Effective hole mass and volume per atom for crystals of three elements

For 14 crystals of three elements I ran revTPSS calculations in VASP 6.6.1. The table gives the resulting effective hole mass and volume per atom. The mean atomic mass column comes straight from the formula.

| crystal | hole mass (mₑ) | mean atomic mass (u) | volume per atom (Å³) |
|---|---|---|---|
| Si3GeO8 (C2/m) | 1.2 | 23.74 | 8.3 |
| Si3SnO8 (C2/m) | 1.3 | 27.58 | 8.9 |
| TiSiO4 (Pmmm) | 2.0 | 23.32 | 9.3 |
| ScNbO4 (P-4m2) | 1.2 | 33.64 | 10.7 |
| LuNbO4 (P-4m2) | 1.2 | 55.31 | 10.9 |
| Ca2GeO4 (I4/mmm) | 1.2 | 30.97 | 11.8 |
| TaAgO3 (R-3c) | 1.7 | 67.36 | 12.2 |
| ScAlN2 (P-4m2) | 1.9 | 24.99 | 12.5 |
| ScAgO2 (P6_3/mmc) | 1.7 | 46.21 | 14.0 |
| GaInP2 (P-4m2) | 0.2 | 61.62 | 23.0 |
| TlReS4 (I4_1/amd) | 0.7 | 86.47 | 30.2 |
| Ca2PBr (P-6m2) | 0.9 | 47.76 | 31.8 |
| RbMgBi (P4/nmm) | 0.4 | 106.25 | 36.4 |
| CsMgBi (P4/nmm) | 0.4 | 122.06 | 38.9 |

TiSiO4 has the largest effective hole mass in the table, 2.0 mₑ. GaInP2 has the smallest, 0.2 mₑ. The effective hole mass and the mean atomic mass tend to move in opposite directions here. Compare TaAgO3 and Si3GeO8. The effective hole mass of TaAgO3 is larger (1.7 mₑ against 1.2 mₑ), but its mean atomic mass, 67.36 u, is higher than that of Si3GeO8, 23.74 u. Averaged over the 8 crystals that contain oxygen, the effective hole mass is 1.4 mₑ. For the others it is 0.8 mₑ.